Calculated net spin moment per atom and surface energy of films that contain titanium

The table lists the net spin moment per atom and surface energy of 9 films that contain titanium. All values were calculated with PBEsol in VASP.

```
crystal,crystal structure,film,net moment per atom (μB),surface energy (J/m²)
TiVO4(010),Pc,4.6 Å,0.17,0.819
Ti3O5(001),Cmcm,5.0 Å,0.00,1.011
TiCrSb2(10-10),P-3m1,7.0 Å,0.73,1.264
TiNbO4(010),Pnc2,4.7 Å,0.00,1.345
HfTiCrN3(110),I4mm,4.3 Å,0.27,1.418
TiCu2Au(110),P4/mmm,6.7 Å,0.16,1.510
Ti3Sn(110),Fm-3m,6.9 Å,0.43,1.732
TiVNiGe(100),Pmn2_1,6.3 Å,0.26,1.981
Ti2V2CN(100),C2/m,10.2 Å,0.10,2.708
```

For these crystals, the surface energy and the net spin moment per atom appear unrelated. The mean net spin moment per atom is 0.06 μB for the 3 crystals that contain oxygen. It is 0.33 μB for the remaining crystals.